Crystals that contain oxygen and their calculated minimum direct gaps

The following table covers 15 crystals that contain oxygen. Their minimum direct gaps are not measured values but results of PBE calculations that I carried out with FLEUR. I took the structures from an earlier relaxation with LDA. The mean atomic mass follows directly from the formula and does not depend on the calculations.

| crystal | structure | mean atomic mass (u) | minimum direct gap (eV) |
|---|---|---|---|
| Ba2HfPbO6 | P4/mmm | 75.63 | 1.06 |
| HfO2 | fluorite | 70.16 | 3.88 |
| ZrHf3O8 | C2/m | 62.89 | 3.95 |
| Ba2ZrSnO6 | Fm-3m | 58.06 | 4.45 |
| WO3 | P6/mmm | 57.96 | 1.45 |
| La2LuAlO6 | R-3 | 57.58 | 4.21 |
| CeO2 | I4_1/amd | 57.37 | 1.81 |
| Sr2HfSnO6 | P4/mmm | 56.84 | 3.32 |
| MgCd3O4 | P3m1 | 53.19 | 0.18 |
| ScTaO4 | P-4m2 | 48.32 | 3.08 |
| BaTiO3 | Amm2 | 46.64 | 2.33 |
| Sr2NbAlO6 | P4/mmm | 39.11 | 1.18 |
| LiNbO3 | R3c | 29.57 | 3.55 |
| MgGeO3 | R-3 | 28.99 | 4.43 |
| MgO | Pm-3n | 20.15 | 3.03 |

In this table, the minimum direct gap and the mean atomic mass show no clear relation to each other. The minimum direct gap does not separate Ba2ZrSnO6 and MgGeO3 (4.45 eV against 4.43 eV), but the mean atomic mass does, at 58.06 u and 28.99 u. Among these crystals, the minimum direct gap reaches its maximum of 4.45 eV for Ba2ZrSnO6 and its minimum of 0.18 eV for MgCd3O4.